The table lists the maximum atomic spin moment, density of states near the Fermi level and degree of spin polarisation near the Fermi level of 6 crystals of space group P-4m2, calculated with PW91 in PySCF. Before these calculations, all structures had been relaxed with PBEsol. The column for mean atomic mass is derived from the formula alone.

| crystal | max. spin moment of an atom (μB) | DOS within 0.2 eV of the Fermi level (states/eV per atom) | mean atomic mass (u) | degree of spin polarisation (%) |
|---|---|---|---|---|
| Gd2AuSn4 | 7.135 | 0.45 | 140.9 | 3.2 |
| Mn2NCl | 2.801 | 0.64 | 39.8 | 43.7 |
| VGe2Sn | 1.366 | 0.69 | 78.7 | 87.5 |
| Gd2AuAs4 | 7.027 | 0.44 | 115.9 | 7.6 |
| Gd2AuBi4 | 7.122 | 0.48 | 192.5 | 9.0 |
| Gd2AuSb4 | 7.103 | 0.44 | 142.6 | 3.4 |

The highest degree of spin polarisation near the Fermi level in the table belongs to VGe2Sn (87.5 %), the lowest to Gd2AuSn4 (3.2 %). In this table, the degree of spin polarisation near the Fermi level tends to fall as the maximum atomic spin moment rises. Compare Gd2AuBi4 and Gd2AuAs4: the maximum atomic spin moment is 7.122 μB for Gd2AuBi4 and 7.027 μB for Gd2AuAs4, yet the degree of spin polarisation near the Fermi level of Gd2AuBi4, 9.0 %, is higher than that of Gd2AuAs4, 7.6 %. The series Gd2AuAs4 7.6 %, Gd2AuSb4 3.4 %, Gd2AuBi4 9.0 % changes only one element, down its group, yet the degree of spin polarisation near the Fermi level goes up at some steps and down at others.